In this example we consider 6 films that contain gallium. For each of them the surface energy, maximum atomic spin moment, density of states near the Fermi level and mean nearest-neighbour distance were calculated at the PBEsol level using the unnamed code, and the results are collected in the following table.

\begin{tabular}{lrrrrrr}
\hline
crystal & crystal structure & film & surface energy (J/m²) & max. spin moment of an atom (μB) & DOS within 0.2 eV of the Fermi level (states/eV per atom) & mean nearest-neighbour distance (Å) \\
\hline
Ga3Co2Ir(110) & P4/mmm & 4.1 Å & 1.8 & 0.88 & 1.409 & 2.48 \\
MnGaFeAs(001) & P2\_1 & 4.7 Å & 1.2 & 2.81 & 0.567 & 2.44 \\
GaMo4Se8(001) & F-43m & 15.2 Å & 0.4 & 0.08 & 0.517 & 2.43 \\
GaFe3(311) & Cu3Au type & 5.4 Å & 2.5 & 2.73 & 0.862 & 2.43 \\
AlGaFe3(10-11) & R-3m & 8.3 Å & 2.1 & 2.14 & 0.843 & 2.38 \\
Cr2GaC(10-10) & P6\_3/mmc & 7.4 Å & 2.9 & 1.86 & 0.868 & 2.09 \\
\hline
\end{tabular}

Of the crystals in the table, Ga3Co2Ir(110) has the highest density of states near the Fermi level, 1.409 states/eV per atom, and GaMo4Se8(001) has the lowest, 0.517 states/eV per atom. The table suggests a connection between density of states near the Fermi level and surface energy. Crystals with a higher density of states near the Fermi level usually show a higher surface energy as well. The tendency does not hold for every pair. Compare Ga3Co2Ir(110) and GaFe3(311): Ga3Co2Ir(110) has the higher density of states near the Fermi level (1.409 states/eV per atom against 0.862 states/eV per atom), while its surface energy is lower (1.8 J/m² against 2.5 J/m²).